**Films with (10-10) faces compared by work function and mean nearest-neighbour distance**

Here 10 films with (10-10) faces are set side by side by their work function and mean nearest-neighbour distance. Every value was computed with PBE using VASP 6.6.1.

| crystal | crystal structure | film | work function (eV) | mean nearest-neighbour distance (Å) |
|---|---|---|---|---|
| Ta2C(10-10) | CdI2 type | 10.8 Å | 3.66 | 2.1610 |
| VWN2(10-10) | P-3m1 | 7.3 Å | 4.51 | 2.0458 |
| HfTiN2(10-10) | P-3m1 | 10.7 Å | 4.04 | 2.1551 |
| Mg2Zn(10-10) | P-62m | 18.5 Å | 3.54 | 2.8609 |
| Mg5In(10-10) | P-62m | 4.8 Å | 3.57 | 3.1175 |
| SiPb(10-10) | wurtzite | 7.7 Å | 4.38 | 2.6959 |
| YRe2(10-10) | P6_3/mmc | 14.1 Å | 3.17 | 2.7472 |
| Al2Si(10-10) | CdI2 type | 7.4 Å | 4.14 | 2.6827 |
| Pt2B(10-10) | P6_3/mmc | 10.2 Å | 5.28 | 2.1496 |
| Al5Mo(10-10) | P6_322 | 4.3 Å | 4.40 | 2.6476 |

The work function and the mean nearest-neighbour distance tend to pull in opposite directions: where the work function is larger, the mean nearest-neighbour distance is usually smaller. The trend does not always hold. SiPb(10-10) has a larger work function than Ta2C(10-10) (4.38 eV against 3.66 eV), yet its mean nearest-neighbour distance is larger: 2.6959 Å compared with 2.1610 Å. Another counterexample comes from Mg5In(10-10) and YRe2(10-10). Although Mg5In(10-10) has a larger work function (3.57 eV versus 3.17 eV), its mean nearest-neighbour distance is larger than that of YRe2(10-10), at 3.1175 Å against 2.7472 Å.